### Overview of band gaps for crystals that contain selenium

Below are 20 crystals that contain selenium with their band gaps, as calculated in GPAW 26.7.0 with HSE06@PBE. These calculations start from structures that had already been relaxed with PBE. The mean atomic mass is not a calculated result. It follows directly from the formula.

\begin{tabular}{lrrr}
\hline
crystal & structure & mean atomic mass (u) & band gap (eV) \\
\hline
Mg2SeS & R3m & 39.91 & 3.55 \\
CsBiP2Se6 & P2\_1 & 87.77 & 2.75 \\
Na3SbSe3 & P2\_13 & 61.09 & 2.67 \\
BeCdSeS & Cm & 58.11 & 2.53 \\
MgSeO & R3 & 39.76 & 2.36 \\
BaSeS & Cc & 82.79 & 1.99 \\
MgZnCd2Se4 & I-4 & 78.80 & 1.94 \\
Zn2CdSe2S & Cm & 72.20 & 1.87 \\
KSbSe2 & P2/c & 79.70 & 1.80 \\
Cd3Se2S & Cm & 87.87 & 1.38 \\
Ga2SeS2 & Imm2 & 56.51 & 1.38 \\
Zr3HfSe8 & Pmm2 & 90.33 & 1.29 \\
ZnCd3Te3Se & R3m & 108.05 & 1.24 \\
Cd8Te6SeS & Pmm2 & 110.99 & 1.14 \\
Cd8Te3Se2S3 & Pm & 96.01 & 1.09 \\
Na3Li2Ag3Se4 & Cm & 60.20 & 1.08 \\
Cd4TeSe2S & Pmm2 & 95.91 & 1.00 \\
PtSnSe4 & Imma & 104.95 & 0.94 \\
Ge5SnTe4Se2 & Cm & 95.85 & 0.73 \\
Pb2TeSe & P4/mmm & 155.24 & 0.55 \\
\hline
\end{tabular}

Of all crystals in the table, Mg2SeS has the largest band gap (3.55 eV) and Pb2TeSe the smallest band gap (0.55 eV). On the whole, the band gap and the mean atomic mass move in opposite directions: a larger band gap tends to come with a lower mean atomic mass. CsBiP2Se6 and Ga2SeS2 go the other way. Although the band gap of CsBiP2Se6 (2.75 eV) is larger than that of Ga2SeS2 (1.38 eV), the mean atomic mass of CsBiP2Se6 (87.77 u) is higher than that of Ga2SeS2 (56.51 u). Crystals that contain magnesium (3 of them) have a mean band gap of 2.62 eV, compared with 1.50 eV for the others.